The following table gives the work function and density of states near the Fermi level of 11 films with (100) faces, as calculated in CP2K 2026.2 with PBE. All calculations used structures that had been relaxed beforehand with PBEsol.

```
crystal         crystal structure                     film  work function (eV)  DOS within 0.2 eV of the Fermi level (states/eV per atom)
NiPtSi(100)                 I-4m2                    3.9 Å                5.11                                                      0.525
TiSiGe(100)                  C2/c                    8.5 Å                4.34                                                      0.486
IrSi(100)                    Pnma                   11.1 Å                5.12                                                      0.636
NbSiAs(100)                P4/nmm                   10.4 Å                4.58                                                      0.403
Al6Ag(100)                   C2/m                    4.3 Å                4.36                                                      0.515
ZrHfAl6(100)                 I4mm                    4.0 Å                4.17                                                      0.638
Ta5Al6Ga9(100)                  –  10 Å, Al at the surface                4.56                                                      0.404
SrRuO3(100)                  Pnma                   11.0 Å                4.61                                                      0.957
TlCu2Se2(100)              I4/mmm                    3.8 Å                4.85                                                      0.321
Cu5Ir(100)                   C2/m                    6.3 Å                5.07                                                      0.623
Ni2SiGe(100)               Pmn2_1                    5.0 Å                4.62                                                      0.450
```

Of the crystals in the table, IrSi(100) has the largest work function, at 5.12 eV, and ZrHfAl6(100) has the smallest, at 4.17 eV. There is no clear connection between the density of states near the Fermi level and the work function of these crystals. Taking the 3 crystals that contain aluminium as one group, their mean work function is 4.36 eV. The remaining crystals have a mean of 4.79 eV.